For 16 crystals of space group P3m1, the elastic constant C12, longitudinal speed of sound and shear modulus were obtained from MACE-MPA-0 calculations carried out in MACE, and the results are compiled below. Unlike the other quantities, the mean atomic mass is fixed by the chemical formula and requires no calculation.

| crystal | mean atomic mass (u) | C12 (GPa) | longitudinal speed of sound (km/s) | shear modulus (GPa) |
|---|---|---|---|---|
| CoNiPd2 | 82.62 | 143.9 | 4.903 | 60.70 |
| ZrNbWC3 | 67.33 | 198.1 | 7.550 | 164.27 |
| YAl3Ga2N6 | 32.78 | 123.3 | 8.171 | 120.38 |
| TiTa2SiC4 | 60.74 | 128.2 | 5.722 | 61.12 |
| Al8Sb3As3P2 | 54.24 | 50.8 | 5.583 | 31.12 |
| Ti3W3C2N4 | 64.60 | 260.6 | 5.969 | 80.71 |
| TiTaNbC3 | 59.63 | 173.0 | 8.069 | 203.82 |
| Ti2NbCN2 | 38.11 | 169.5 | 8.917 | 161.68 |
| GaAlN2 | 31.18 | 114.0 | 8.183 | 105.44 |
| AlB2Sb2As | 61.17 | 71.8 | 5.379 | 40.58 |
| TaCrMo2N4 | 60.11 | 224.6 | 7.565 | 162.08 |
| TiTa2VC2 | 80.79 | 129.5 | 5.517 | 76.57 |
| AuPd3SnBi | 140.65 | 94.7 | 2.950 | 9.80 |
| SrGaGeH | 57.75 | 25.4 | 4.213 | 32.44 |
| MgCd2SeS2 | 65.37 | 38.9 | 4.096 | 15.04 |
| Ti3V3Al2C4 | 33.20 | 121.8 | 8.861 | 127.38 |

- With 260.6 GPa, the elastic constant C12 of Ti3W3C2N4 is the highest in the set. The lowest elastic constant C12, 25.4 GPa, is calculated for SrGaGeH.
- As a general tendency, crystals whose shear modulus is higher also have a higher elastic constant C12.
- An exception is provided by Ti2NbCN2 and Ti3W3C2N4: Ti2NbCN2 has the higher shear modulus (161.68 GPa against 80.71 GPa), yet its elastic constant C12 is lower (169.5 GPa against 260.6 GPa).
- The mean elastic constant C12 is 178.4 GPa for the 5 members that contain nitrogen and 106.9 GPa for the remainder of the set.